### Films with (11-20) faces: electron affinity and mean nearest-neighbour distance

Given: the electron affinity and mean nearest-neighbour distance of 11 films with (11-20) faces, as calculated with PBE in VASP.

| crystal | crystal structure | film | electron affinity (eV) | mean nearest-neighbour distance (Å) |
|---|---|---|---|---|
| CdSiN2(11-20) | R3m | 9.5 Å | 4.674 | 1.832 |
| Zn2CdO3(11-20) | P3m1 | 6.7 Å | 4.800 | 1.965 |
| MgZn2HgO4(11-20) | P3m1 | 8.4 Å | 4.882 | 1.977 |
| ScCuS2(11-20) | P3m1 | 7.5 Å | 3.620 | 2.315 |
| Mg2ZnCdS4(11-20) | P3m1 | 8.1 Å | 3.691 | 2.383 |
| AlGa4As5(11-20) | R3m | 6.1 Å | 4.735 | 2.475 |
| Cd5SeS4(11-20) | R3m | 4.2 Å | 3.886 | 2.496 |
| In3As2P(11-20) | P3m1 | 8.6 Å | 4.094 | 2.609 |
| Na3Ag2Cl5(11-20) | R-3m | 4.0 Å | 3.158 | 2.615 |
| SrZn2Sb2(11-20) | P-3m1 | 9.1 Å | 3.089 | 2.812 |
| BaCd2Sb2(11-20) | P-3m1 | 9.7 Å | 3.139 | 3.005 |

Of these, MgZn2HgO4(11-20) has the largest electron affinity (4.882 eV) and SrZn2Sb2(11-20) the smallest electron affinity (3.089 eV). As a tendency, the mean nearest-neighbour distance is smaller where the electron affinity is larger. The tendency does not hold for In3As2P(11-20) against ScCuS2(11-20). With an electron affinity of 4.094 eV against 3.620 eV, In3As2P(11-20) still has a mean nearest-neighbour distance of 2.609 Å, which is larger than the 2.315 Å of ScCuS2(11-20). A near-equal electron affinity (4.800 eV against 4.735 eV) does not give Zn2CdO3(11-20) and AlGa4As5(11-20) a similar mean nearest-neighbour distance. It is 1.965 Å for Zn2CdO3(11-20) and 2.475 Å for AlGa4As5(11-20).